Calculated density, shear modulus, mean nearest-neighbour distance and bulk modulus of crystals that contain zinc

The density, shear modulus, mean nearest-neighbour distance and bulk modulus of 14 crystals that contain zinc were calculated with MACE-MPA-0+D3(BJ) in MACE 0.3.16 and are listed below.

```
crystal	structure	density (g/cm³)	shear modulus (GPa)	mean nearest-neighbour distance (Å)	bulk modulus (GPa)
MgZnCd2Te4	Cm	5.19	12.4	2.7378	41.5
Zn3Cd2HgTe6	P3m1	6.03	14.8	2.7208	45.8
Zn2CdTe3	Cmc2_1	5.65	17.1	2.6808	48.7
Zn2Cd2Te3Se	R3m	5.60	14.7	2.6605	45.1
Zn2Sn2As3P	C2	5.28	27.4	2.4448	71.7
Zn3CdO4	R-3m	7.22	60.2	2.1809	173.1
ZnO	rock salt	6.79	73.4	2.1510	195.5
MgZn6O7	C2/m	6.35	75.9	2.1346	188.1
MgZnCdO3	Cmc2_1	5.22	29.0	2.0144	112.0
ZnCdSiO4	I2_12_12_1	5.01	25.6	1.7763	103.5
ZnBe6CdO8	Imm2	4.15	53.9	1.6646	148.7
Zn3H4O5	P-3m1	4.52	28.0	1.3604	66.9
ZnH2O2	P-3m1	3.99	37.3	1.2060	76.1
MgZnH4O4	C2/m	3.24	42.8	1.1989	71.1
```

- The mean nearest-neighbour distance tends to be larger where the density is higher.
- Counterexample: ZnO and MgZnCd2Te4. Density: 6.79 g/cm³ and 5.19 g/cm³. Mean nearest-neighbour distance: 2.1510 Å and 2.7378 Å. So ZnO has the higher density and yet the smaller mean nearest-neighbour distance.
- MgZnCd2Te4 and MgZnCdO3: density 5.19 g/cm³ and 5.22 g/cm³, mean nearest-neighbour distance 2.7378 Å and 2.0144 Å. Almost equal in the one, clearly apart in the other.